For 11 crystals of two elements, we calculated the shear modulus, elastic constant C12 and Poisson's ratio with PET-OMat-S, using UPET 0.3.1, and collect the results in the following table.

| crystal | structure | shear modulus (GPa) | C12 (GPa) | Poisson's ratio |
|---|---|---|---|---|
| Pd3Pt5 | I4/mmm | 44.15 | 154.3 | 0.40 |
| Fe3Si | Cu3Au type | 69.59 | 162.8 | 0.33 |
| Re3W | P4/mmm | 78.88 | 192.0 | 0.39 |
| PdP2 | Pa-3 | 78.88 | 64.5 | 0.26 |
| NiSe | P4_2/mmc | 16.91 | 29.0 | 0.40 |
| Cu3N | ReO3 type | 38.56 | 55.2 | 0.36 |
| LiTi2 | P6_3/mmc | 32.57 | 57.8 | 0.31 |
| Ta8Co | I4/mmm | 48.87 | 152.7 | 0.38 |
| SiO2 | R32 | 27.68 | 29.5 | 0.31 |
| BaAl2 | cubic Laves | 37.94 | 18.7 | 0.16 |
| CoSn | P6/mmm | 62.59 | 83.1 | 0.27 |

The highest elastic constant C12 in the table belongs to Re3W, with 192.0 GPa, and the lowest elastic constant C12 to BaAl2, with 18.7 GPa. Looking down the table, one sees that the elastic constant C12 mostly follows the shear modulus: crystals with a higher shear modulus usually have a higher elastic constant C12. A comparison of PdP2 with Pd3Pt5 runs against this tendency: PdP2 has a higher shear modulus (78.88 GPa against 44.15 GPa), and yet its elastic constant C12, 64.5 GPa, is lower than the 154.3 GPa of Pd3Pt5.